Calculated maximum atomic spin moment and gap between filled and empty levels of point defects in crystals that contain cadmium

The values in this table come from PBEsol calculations in VASP and cover the maximum atomic spin moment and gap between filled and empty levels of 7 point defects in crystals that contain cadmium.

```
crystal,crystal structure,defect,max. spin moment of an atom (μB),gap between filled and empty levels (eV)
Cr2CdSe4,spinel,"Cd-on-Cr antisite, cell of 28 atoms",2.9,0.00
Mg3CdF8,C2/m,12.5% O,0.7,0.77
ZnCdO2,Cm,12.5% Cu,0.6,0.00
CdCl2,–,"Se-doped, sheet, cell of 36 atoms",0.4,0.37
Al2CdS4,I-4,"Au-doped, cell of 35 atoms",0.3,0.11
Ga2CdS4,I-4,"Sb-doped, cell of 35 atoms",0.2,0.27
MgCdSn2O6,R3,"Mg vacancy, cell of 39 atoms",0.1,0.00
```

We find no clear link between the gap between filled and empty levels and the maximum atomic spin moment in this set.